### Calculated longitudinal speed of sound, density and volume per atom for crystals that contain tungsten

We ran PET-MAD-S 1.6 calculations in UPET on 14 crystals that contain tungsten, and the table shows the resulting longitudinal speed of sound, density and volume per atom.

| crystal | longitudinal speed of sound (km/s) | density (g/cm³) | volume per atom (Å³) |
|---|---|---|---|
| TaNbW2 (Pmmm) | 4.21 | 15.76 | 16.89 |
| Ta2WMo3 (Amm2) | 4.62 | 14.04 | 16.44 |
| ZrWGe4 (P2) | 5.14 | 9.54 | 16.41 |
| WMoAsP3 (Cm) | 6.14 | 8.05 | 15.38 |
| PtRu2W (Amm2) | 5.45 | 16.66 | 14.48 |
| ZrWC (P3m1) | 5.06 | 11.13 | 14.28 |
| NbWAsC (Pmma) | 5.20 | 10.65 | 14.18 |
| TaWSi4 (C2/m) | 6.23 | 9.56 | 13.82 |
| W3Si5Ge (Cm) | 6.37 | 10.36 | 13.62 |
| NbWC (R3m) | 5.50 | 12.13 | 13.18 |
| CrWO6 (P4/mmm) | 8.47 | 5.41 | 12.73 |
| LiInW2O6 (Fm-3m) | 6.62 | 8.03 | 12.10 |
| HfTiW2O8 (Pmmm) | 6.48 | 8.80 | 11.35 |
| HfW2MoN4 (P-3m1) | 6.37 | 13.89 | 10.43 |

The highest longitudinal speed of sound in the table belongs to CrWO6 (8.47 km/s), and the lowest to TaNbW2 (4.21 km/s). There is a general tendency for the longitudinal speed of sound to be lower in crystals whose volume per atom is larger, with some exceptions. One exception to this is WMoAsP3, which has a larger volume per atom than NbWAsC (15.38 Å³ against 14.18 Å³), yet its longitudinal speed of sound of 6.14 km/s is higher than the 5.20 km/s of NbWAsC. Taken as a group, the 3 crystals that contain oxygen have a mean longitudinal speed of sound of 7.19 km/s, the others one of 5.48 km/s.

These results say nothing about whether every crystal listed here can be synthesised, and some are known only from calculations.